Computed minimum direct gap and effective electron mass of selected crystals of space group I4/mcm

This table lists the minimum direct gap and effective electron mass of 7 crystals of space group I4/mcm, calculated with LDA in CP2K 2026.2.

```
crystal   minimum direct gap (eV)  electron mass (mₑ)
ScAlO3                        2.7                1.14
Na3SeO4F                      3.6                0.61
YAlO3                         3.6                0.60
AlInO3                        0.9                0.23
KInSe2                        1.7                0.21
AlBiO3                        1.5                0.19
AlGaO3                        0.7                0.18
```

- A larger effective electron mass goes, for most of the crystals, with a larger minimum direct gap.
- ScAlO3 and YAlO3 run against the tendency: with an effective electron mass of 1.14 mₑ against 0.60 mₑ, ScAlO3 has the larger effective electron mass, whereas its minimum direct gap, 2.7 eV against 3.6 eV, is smaller.
- The effective electron mass ranges from 0.18 mₑ for AlGaO3 to 1.14 mₑ for ScAlO3.